We report the band gaps of 19 crystals that contain oxygen, calculated at the HSE06@PBE level with GPAW. We used structures previously relaxed at the r2SCAN level. The mean atomic mass comes from the formula alone and needs no calculation.

```
crystal           mean atomic mass (u)  band gap (eV)
HfPbO3 (Amm2)                    86.74            3.7
ZnPt3O6 (Cmmm)                   74.66            1.3
HfGeO4 (P2_1/c)                  52.52            4.4
GaAgO2 (R-3m)                    52.40            1.9
AgNbO3 (R3c)                     49.75            4.1
K2NbBiO6 (Fm-3m)                 47.61            2.2
GeSnO4 (P2)                      42.56            3.8
YNbO4 (Cmmm)                     40.97            4.3
Mg2GeSnO4 (Cm)                   37.99            2.8
AlGa2InO6 (R3)                   37.72            4.3
Mg2ZnCdO4 (Pm)                   36.30            2.7
SiGeSnO6 (Cc)                    35.05            4.6
Mg4ZnCdO6 (Cm)                   30.92            3.4
Ca2OF2 (Cmmm)                    26.83            4.8
KZnCO3F (P-6m2)                  26.21            3.2
Si3Ge2O10 (Imm2)                 25.97            6.6
Si2GeO6 (C2)                     24.98            6.8
Si3GeO8 (C2)                     23.74            6.9
KBe2BO3F2 (R32)                  17.10            8.2
```

Crystals with a higher mean atomic mass tend to have a smaller band gap. The trend does not hold for HfGeO4 and Mg2ZnCdO4. Although HfGeO4 has the higher mean atomic mass (52.52 u versus 36.30 u), its band gap of 4.4 eV is larger than the 2.7 eV of Mg2ZnCdO4.